The table below lists the density of states near the Fermi level, degree of spin polarisation near the Fermi level and maximum atomic spin moment of 9 crystals that contain titanium, calculated with r2SCAN in the unnamed plane-wave code. The mean atomic mass is included for comparison. It follows from the formula and was not calculated.

```
crystal    structure  mean atomic mass (u)  DOS within 0.2 eV of the Fermi level (states/eV per atom)  degree of spin polarisation (%)  max. spin moment of an atom (μB)
Ti3Ni2         P-3m1                  52.2                                                      0.795                             48.2                               0.8
DyTiSi        P4/nmm                  79.5                                                      2.441                             64.1                               4.9
TiAg3       P6_3/mmc                  92.9                                                      0.719                             38.4                               1.2
TiTlNi         P-62m                 103.6                                                      0.408                             24.4                               0.4
TiCr3O6           R3                  30.0                                                      0.447                             84.8                               2.6
SrHfTi2O6        R32                  45.8                                                      0.292                             85.8                               0.6
TiCu       CsCl type                  55.7                                                      0.532                             16.3                               0.7
TiPbN2         P-6m2                  70.8                                                      0.680                             58.9                               0.9
TiV2CN2        P-6m2                  31.6                                                      0.384                             51.0                               0.5
```

The maximum atomic spin moment is largest for DyTiSi and smallest for TiTlNi, with values of 4.9 μB and 0.4 μB. Where the density of states near the Fermi level is higher, the maximum atomic spin moment is mostly larger as well. Ti3Ni2 goes against this trend. Its density of states near the Fermi level is higher than that of TiCr3O6, 0.795 states/eV per atom against 0.447 states/eV per atom. Yet its maximum atomic spin moment is smaller, 0.8 μB against 2.6 μB.